Crystals that contain lead compared by formation energy, band gap and mean nearest-neighbour distance

We calculate the formation energy, band gap and mean nearest-neighbour distance of 11 crystals that contain lead with PBE+D3(BJ) in GPAW and collect the values in the table below. The mean atomic mass does not come from the calculations. It follows from the formula.

| crystal | structure | mean atomic mass (u) | formation energy (eV/atom) | band gap (eV) | mean nearest-neighbour distance (Å) |
|---|---|---|---|---|---|
| SiSnPb2Cl12 | C2 | 62 | -1.152 | 2.403 | 2.421 |
| PbO | Pmn2_1 | 112 | -1.098 | 1.734 | 2.243 |
| CdPbO2 | P4mm | 88 | -0.917 | 1.456 | 2.255 |
| TiPbI3Cl3 | P3 | 93 | -1.259 | 1.183 | 2.592 |
| ZnPbSe2 | R3m | 108 | -0.368 | 0.616 | 2.592 |
| SrPbAsI | Pmm2 | 124 | -0.696 | 0.184 | 2.940 |
| LaSnPb2 | P4/mmm | 168 | -0.553 | 0.000 | 3.422 |
| CdPbS2 | P-6m2 | 96 | -0.380 | 0.000 | 2.589 |
| PbSO | P4/nmm | 85 | -0.316 | 0.000 | 2.511 |
| GePbAs2 | Cm | 107 | 0.124 | 0.000 | 2.599 |
| HgPbSe2 | P-6m2 | 141 | -0.124 | 0.000 | 2.721 |

The table shows a tendency for the band gap to decrease as the formation energy increases. PbO and TiPbI3Cl3 go against this tendency: PbO has the higher formation energy (-1.098 eV/atom against -1.259 eV/atom), yet its band gap is larger (1.734 eV against 1.183 eV).